Table of Fermi velocity and density of states near the Fermi level for crystals that contain tungsten

The 16 crystals that contain tungsten in the table are listed with their Fermi velocity and density of states near the Fermi level. These were obtained from calculations with WC in FLEUR MaX-R8.1. Before these calculations, the structures were relaxed with PBEsol. Unlike the other columns, the mean atomic mass is fixed by the chemical formula.

| crystal | structure | mean atomic mass (u) | mean Fermi velocity (×10⁵ m/s) | DOS within 0.2 eV of the Fermi level (states/eV per atom) |
|---|---|---|---|---|
| TiCu2W | P4/mmm | 90 | 3.350 | 1.03 |
| TiNi2W | P4/mmm | 87 | 2.916 | 0.96 |
| TiW2 | I4/mmm | 139 | 4.470 | 0.93 |
| HfWB | P3m1 | 124 | 3.366 | 0.78 |
| PtW3 | Cu3Au type | 187 | 6.337 | 0.74 |
| AlNiRuW | F-43m | 93 | 2.979 | 0.74 |
| TaNbW2 | Cmm2 | 160 | 5.958 | 0.64 |
| AlW | Cmcm | 105 | 3.935 | 0.62 |
| CuW | R-3m | 124 | 5.735 | 0.62 |
| IrW | Pmma | 188 | 5.912 | 0.61 |
| MnWAsP | P3m1 | 86 | 3.482 | 0.57 |
| W2C | CdI2 type | 127 | 6.898 | 0.47 |
| WSiC2 | R3m | 59 | 3.424 | 0.39 |
| TiWC | P3m1 | 81 | 2.193 | 0.34 |
| WMoC2 | P-6m2 | 76 | 5.496 | 0.18 |
| WSiGe | I4mm | 95 | 4.900 | 0.16 |

Highest value of Fermi velocity: W2C, 6.898 ×10⁵ m/s. Lowest value: TiWC, 2.193 ×10⁵ m/s. The Fermi velocity and the mean atomic mass tend to rise together. Compare WMoC2 with HfWB: the Fermi velocity is 5.496 ×10⁵ m/s and 3.366 ×10⁵ m/s, so WMoC2 has the higher Fermi velocity. The mean atomic mass of WMoC2 (76 u) is nevertheless lower than that of HfWB (124 u).